# Table of density of states near the Fermi level, distance to the site's neighbours and change in volume per atom for point defects in crystals that contain nitrogen

This table holds density of states near the Fermi level, distance to the site's neighbours and change in volume per atom for 9 point defects in crystals that contain nitrogen. The values come from PBE calculations run in Quantum ESPRESSO.

| crystal | crystal structure | defect | DOS within 0.4 eV of the Fermi level (states/eV per atom) | mean distance to neighbours (Å) | change in volume (%) |
|---|---|---|---|---|---|
| ZrWN2 | P-6 | 11.1% Ti | 0.16 | 2.184 | -1.18 |
| Cu2NF | P-4m2 | 25% C | 0.33 | 1.889 | -0.99 |
| Zr2HfN3 | I4/mmm | H-doped, cell of 30 atoms | 0.33 | 2.313 | -0.08 |
| NbN | NiAs type | C-doped, cell of 36 atoms | 0.24 | 2.204 | 0.19 |
| HfN | NiAs type | F-doped, −3% biaxial strain in the (0001) plane, cell of 36 atoms | 0.31 | 2.348 | 0.91 |
| Ta2W3N5 | P-6m2 | 20% C | 0.40 | 2.220 | 1.17 |
| Nb2WCN2 | P3m1 | P-doped, cell of 24 atoms | 0.15 | 2.343 | 3.44 |
| ZrHfCN | R3m | 25% Bi | 0.21 | 2.467 | 4.65 |
| Hf2Ti3C2N3 | I4/mmm | 25% P | 0.39 | 2.345 | 5.90 |

The densities of states near the Fermi level do not follow the changes in volume per atom in any recognisable pattern. The density of states near the Fermi level ranges from 0.15 states/eV per atom for P-doped Nb2WCN2 up to 0.40 states/eV per atom for Ta2W3N5 with 20% C.